Bulk modulus and birefringence computed for crystals that contain yttrium

For 8 crystals that contain yttrium, bulk modulus and birefringence were calculated with PBEsol using VASP and are tabulated below.

| crystal | structure | bulk modulus (GPa) | birefringence, extraordinary less ordinary index |
|---|---|---|---|
| YAlO3 | R3m | 181.51 | -0.07 |
| LuYO3 | R3c | 157.41 | -0.05 |
| YScF6 | Fm-3m | 86.84 | 0.00 |
| YF3 | ReO3 type | 78.12 | 0.00 |
| Na3CaYTe4 | P-43m | 27.76 | 0.00 |
| YSc3Pt4Sb4 | P-43m | 121.40 | 0.00 |
| LiYO2 | I4_1/amd | 105.97 | 0.01 |
| LaYCl6 | P-6 | 39.67 | 0.09 |

As the birefringence rises, the bulk modulus mostly falls. The trend does not hold for LiYO2 and Na3CaYTe4. LiYO2 has the higher birefringence, 0.01 against 0.00, but its bulk modulus is higher, 105.97 GPa against 27.76 GPa. The birefringence ranges from -0.07 for YAlO3 to 0.09 for LaYCl6.